# Calculated formation energy, mean nearest-neighbour distance and bulk modulus of crystals of space group Imm2 that contain tin

This table summarises the formation energy, mean nearest-neighbour distance and bulk modulus of 7 crystals of space group Imm2 that contain tin. The values are not measured but were calculated with PBEsol in the unnamed plane-wave code. A calculation of this type says nothing about whether a given crystal can be made, and some of those listed here exist only on paper.

| crystal | formation energy (eV/atom) | mean nearest-neighbour distance (Å) | bulk modulus (GPa) |
|---|---|---|---|
| SiGeSn2O8 | -1.91 | 1.861 | 208 |
| Ag7AuSn | -0.04 | 2.867 | 116 |
| Ag2Au6Sn | -0.05 | 2.881 | 142 |
| TiSiGeSnO8 | -2.27 | 1.856 | 232 |
| Si2Ge3Sn | 0.04 | 2.430 | 70 |
| SiGe2SnO8 | -1.94 | 1.855 | 228 |
| SnPb2C3 | 1.22 | 2.212 | 108 |

As a rule, though with some exceptions, the crystals with a higher bulk modulus are those with a lower formation energy. SnPb2C3 departs from this trend. Its bulk modulus is higher than that of Si2Ge3Sn (108 GPa against 70 GPa), yet its formation energy is higher (1.22 eV/atom against 0.04 eV/atom). SnPb2C3 stands at the upper end of the range, with a formation energy of 1.22 eV/atom, and TiSiGeSnO8 at the lower end, with -2.27 eV/atom. Of the crystals in the table, 3 contain oxygen. Their mean formation energy is -2.04 eV/atom, while that of the remaining crystals is 0.29 eV/atom.